We computed the mean nearest-neighbour distance, density and band gap of 11 crystals that contain oxygen at the PBEsol level in VASP, and the table gathers the values. We include the mean atomic mass for reference. It is obtained from the formula, not computed.

```
crystal     structure  mean nearest-neighbour distance (Å)  density (g/cm³)  mean atomic mass (u)  band gap (eV)
SrCaPb2O6      P4/mmm                               2.2760              7.1                  63.8           0.00
Ta2NbSbO10         Pm                               1.8767              5.3                  52.6           1.84
Ca2TiRuO6        Pmm2                               2.0131              4.7                  32.5           0.00
Nb2Pb3O8           C2                               1.9838              7.6                  72.0           2.91
ScTaSn2O6      P4/mmm                               2.1285              7.1                  55.9           1.48
AlGaIn2O6          Pm                               1.9602              6.1                  42.2           1.27
BaSrTa2O6       Fm-3m                               2.1949              8.5                  68.3           0.00
SrPtTeO6         P312                               2.0283              6.6                  56.3           2.22
ScNb2VO8         C222                               1.9766              4.6                  34.1           0.00
MgCuO2         Pmn2_1                               1.9418              4.3                  30.0           0.00
HfSi2O6            C2                               1.6588              3.9                  36.7           5.07
```

The mean nearest-neighbour distance ranges from 1.6588 Å for HfSi2O6 to 2.2760 Å for SrCaPb2O6. Broadly, where the mean nearest-neighbour distance is larger, the density is higher too. Ca2TiRuO6 and AlGaIn2O6 run against this pattern. Ca2TiRuO6 has the larger mean nearest-neighbour distance (2.0131 Å vs. 1.9602 Å), and still its density, 4.7 g/cm³, is lower than the 6.1 g/cm³ found for AlGaIn2O6. For Nb2Pb3O8 and ScNb2VO8 the mean nearest-neighbour distance is nearly the same, 1.9838 Å and 1.9766 Å, whereas the density differs clearly: 7.6 g/cm³ for Nb2Pb3O8 and 4.6 g/cm³ for ScNb2VO8.